## Summary of calculated elastic constant C13, band gap and volume per atom in crystals of space group R-3m

Here we summarize optB88-vdW calculations in SIESTA 5.4.2 of the elastic constant C13, band gap and volume per atom for 9 crystals of space group R-3m.

| crystal | C13 (GPa) | band gap (eV) | volume per atom (Å³) |
|---|---|---|---|
| BaSrF4 | 55.98 | 6.6 | 17.9 |
| SrPbF4 | 62.91 | 4.6 | 16.8 |
| Mg3ZnO4 | 64.14 | 3.3 | 9.7 |
| ZnSiN2 | 70.26 | 2.2 | 8.9 |
| HgCl2 | 15.07 | 2.1 | 26.4 |
| Sr2NF | 35.47 | 1.5 | 18.9 |
| Ge2SeS | 37.92 | 0.2 | 22.4 |
| FeCl2 | 15.55 | 0.0 | 21.0 |
| Cd | 48.96 | 0.0 | 22.3 |

On the whole, a larger volume per atom goes with a lower elastic constant C13, but not in every case. One exception is Ge2SeS, with a volume per atom of 22.4 Å³ and an elastic constant C13 of 37.92 GPa, compared with FeCl2, with a volume per atom of 21.0 Å³ and an elastic constant C13 of 15.55 GPa. Its volume per atom is larger, but its elastic constant C13 is higher.